**Linear thermal expansion coefficient at 300 K, elastic constant C12, Grüneisen parameter and heat capacity at 300 K for crystals of space group P4/mmm**

For each of 6 crystals of space group P4/mmm, the file records the linear thermal expansion coefficient at 300 K, elastic constant C12, Grüneisen parameter and heat capacity at 300 K as calculated with r2SCAN using VASP.

| crystal | linear thermal expansion at 300 K (×10⁻⁶/K) | C12 (GPa) | Grüneisen parameter at 300 K | isobaric heat capacity at 300 K (J/(K·mol of atoms)) |
|---|---|---|---|---|
| K2PdCl4 | 40 | 6 | 1.4 | 25 |
| TaRh | 8 | 160 | 2.4 | 25 |
| SrAgO2 | 15 | 112 | 1.8 | 23 |
| K2NiCl4 | 35 | 4 | 1.2 | 24 |
| TaPd | 8 | 110 | 2.2 | 25 |
| TaPt | 7 | 109 | 2.3 | 25 |

There is a broad tendency for a higher elastic constant C12 to go with a larger Grüneisen parameter. The trend does not hold for SrAgO2 and TaPt. Although SrAgO2 has the higher elastic constant C12 of the two (112 GPa versus 109 GPa), its Grüneisen parameter of 1.8 is smaller than that of TaPt (2.3). The highest elastic constant C12 in the table belongs to TaRh (160 GPa), and the lowest to K2NiCl4 (4 GPa).